**Values of band gaps for crystals of space group R32**

The following table covers 9 crystals of space group R32. It shows their calculated band gaps, obtained with G0W0@PBEsol in VASP. These results rest on structures relaxed with PBE, which is another method than the one used here. The mean atomic mass is not a calculated result. It follows directly from the formula of each crystal.

```
crystal   band gap (eV)  mean atomic mass (u)
AlInO3            3.980                 37.96
ScAlO3            6.945                 23.99
MgSiO3            7.531                 20.08
SnPbO3            2.254                 74.78
ScGaO3            5.360                 32.54
SiPbO3            1.299                 56.66
LaYAl2O6          6.920                 37.78
PbTiO3            1.404                 60.61
GaInO3            2.628                 46.51
```

MgSiO3 has the largest band gap in the table, 7.531 eV. At the other end, SiPbO3 has the smallest band gap, 1.299 eV. The band gap and the mean atomic mass tend to move in opposite directions. A crystal with a larger band gap usually has a lower mean atomic mass. SnPbO3 and SiPbO3 go against this tendency. SnPbO3 has the larger band gap of the two (2.254 eV and 1.299 eV), but its mean atomic mass of 74.78 u is higher than that of SiPbO3, which is 56.66 u. For the band gap, a mean of 1.652 eV holds for the 3 crystals that contain lead, and a mean of 5.561 eV for the others.